# Comparison of single layers by band gap and electron affinity

Below are 6 single layers with their band gap and electron affinity, each calculated in SIESTA using PBEsol.

```
crystal   band gap (eV)  electron affinity (eV)
HfSn3Se8           0.00                    5.90
PdTe2              1.26                    3.88
NiCl2              0.98                    5.44
Mo2TeS3            1.58                    3.80
Bi2Se3             0.91                    5.00
Bi4Te3S3           0.51                    5.11
```

The band gap ranges from 0.00 eV for HfSn3Se8 to 1.58 eV for Mo2TeS3. Sorting by electron affinity roughly reverses the order by band gap: the larger the electron affinity, the smaller the band gap, on the whole.

Not every pair follows the rule. The electron affinity of NiCl2 is larger than that of Bi2Se3, 5.44 eV against 5.00 eV, yet its band gap, 0.98 eV, is larger than that of Bi2Se3, 0.91 eV. The mean band gap is 1.12 eV for the 3 crystals that contain tellurium and 0.63 eV for all others.